Take 11 crystals that contain vanadium. Their Fermi velocity, volume per atom and density of states near the Fermi level, as listed below, were obtained from rSCAN calculations in GPAW. The mean atomic mass is the exception among the columns. It follows from the formula alone.

```
crystal               mean atomic mass (u)  mean Fermi velocity (×10⁵ m/s)  volume per atom (Å³)  DOS within 0.2 eV of the Fermi level (states/eV per atom)
VC (rock salt)                        31.5                            4.87                 8.921                                                      0.541
VSi2 (I4/mmm)                         35.7                            5.31                12.670                                                      0.387
VMoN2 (P-3m1)                         43.7                            4.93                 9.257                                                      0.472
VNiSi (half-Heusler)                  45.9                            1.42                13.485                                                      1.161
V2GeC (R3m)                           46.6                            2.94                11.698                                                      0.645
VCr (CsCl type)                       51.5                            4.61                12.156                                                      0.966
VZn3 (Cu3Au type)                     61.8                            3.86                13.461                                                      0.461
TaVC2 (R-3m)                          64.0                            5.03                10.074                                                      0.396
VMo (CsCl type)                       73.4                            6.71                14.280                                                      0.673
VPd3 (Cu3Au type)                     92.6                            3.02                14.616                                                      0.818
VRe (CsCl type)                      118.6                            5.24                13.818                                                      0.455
```

In the table, VPd3 has the largest volume per atom. That value is 14.616 Å³. At the other end sits VC, with 8.921 Å³. Now compare the mean atomic mass with the volume per atom. Crystals whose mean atomic mass is higher mostly have a larger volume per atom too. This is a tendency, not a strict rule. Compare TaVC2 with VNiSi. The mean atomic mass is 64.0 u for TaVC2 and 45.9 u for VNiSi. The volume per atom is 10.074 Å³ for TaVC2 and 13.485 Å³ for VNiSi. So here the trend breaks, since the volume per atom of TaVC2 is smaller. V2GeC and VSi2 are another case. Compare the mean atomic mass first: 46.6 u for V2GeC and 35.7 u for VSi2. So V2GeC has the higher mean atomic mass. Now the volume per atom: 11.698 Å³ for V2GeC and 12.670 Å³ for VSi2. So the volume per atom of V2GeC is smaller, which goes against the tendency. Group the crystals. The 3 that contain carbon have a mean volume per atom of 10.231 Å³. The remaining ones have a mean of 12.968 Å³.